### Table of longitudinal speed of sound and elastic constant C33 for crystals of 5 elements

Using MACE with MACE-MPA-0, longitudinal speed of sound and elastic constant C33 were computed for 18 crystals of 5 elements, and these values make up the table below.

```
crystal	longitudinal speed of sound (km/s)	C33 (GPa)
Cs2K3NaTeO2 (P-4m2)	3.08	31.2
Cs2K3AgTeO2 (P-4m2)	3.15	46.0
Mg8Hg4Te7Se4S (P3m1)	3.38	59.2
AlCdCuHgSe4 (I-4)	3.55	57.8
MgAlGa3CdSe8 (R3m)	4.14	105.9
NaLiGeTeO6 (R3)	4.58	38.9
LaScFeBiO6 (R3)	5.17	112.2
CdCu3SiSnO8 (R3m)	5.22	130.1
Y2Fe2Ni6CuPt (P-6m2)	5.30	288.3
Na2Li2Ta3NbO12 (R3)	5.44	200.9
MgZnCd2Sn4O12 (R3)	5.49	175.2
MgAlGa3CdS8 (R3m)	5.59	141.0
LaLuScAlO6 (R3)	5.74	168.6
BaLi2MgAs2O8 (P-3)	5.82	140.5
HfTiAlCuO6 (R3)	6.32	243.6
ZrHfSiGeO8 (I-4)	7.14	298.1
Mg4SiGeSn2O12 (R3)	7.97	300.7
ScAl2CNO (R-3m)	9.94	306.4
```

Of all entries, ScAl2CNO shows the highest longitudinal speed of sound (9.94 km/s), while Cs2K3NaTeO2 shows the lowest (3.08 km/s). Longitudinal speed of sound and elastic constant C33 tend to move together here, a higher longitudinal speed of sound mostly coming with a higher elastic constant C33. Against the tendency, BaLi2MgAs2O8 combines a higher longitudinal speed of sound than Y2Fe2Ni6CuPt (5.82 km/s against 5.30 km/s) with an elastic constant C33 that is lower (140.5 GPa against 288.3 GPa). For CdCu3SiSnO8 the longitudinal speed of sound is 5.22 km/s, for Y2Fe2Ni6CuPt it is 5.30 km/s, nearly equal. Their elastic constant C33, however, is 130.1 GPa and 288.3 GPa respectively. Averaged over the 4 crystals that contain tellurium, the longitudinal speed of sound comes to 3.55 km/s, compared with 5.92 km/s for the rest.